The table below lists the transverse speed of sound, density and volume per atom of 7 crystals that contain potassium, which I calculated with PET-OMat-S in UPET.

```
crystal	transverse speed of sound (km/s)	density (g/cm³)	volume per atom (Å³)
K3BaSe2I (P4/mmm)	1.6	2.89	44.31
K3BaSe2Br (P4/mmm)	1.7	2.81	41.54
K3BaSe2Cl (P4/mmm)	1.6	2.64	40.29
KHf2FeO6 (Pmmm)	3.0	6.26	14.52
K3VBi2O9 (P4/mmm)	3.5	5.57	14.52
KTiH3 (cubic perovskite)	3.4	2.32	12.88
K2NbVO6 (P4/mmm)	5.2	4.24	12.46
```

Where the transverse speed of sound is higher, the volume per atom is mostly smaller. I would point to K3BaSe2Br and K3BaSe2Cl as a case that goes against this. Although K3BaSe2Br has the higher transverse speed of sound (1.7 km/s, compared with 1.6 km/s), its volume per atom (41.54 Å³) is larger than that of K3BaSe2Cl (40.29 Å³). Down the group, the transverse speed of sound does not change in one direction throughout: K3BaSe2Cl 1.6 km/s, K3BaSe2Br 1.7 km/s, K3BaSe2I 1.6 km/s.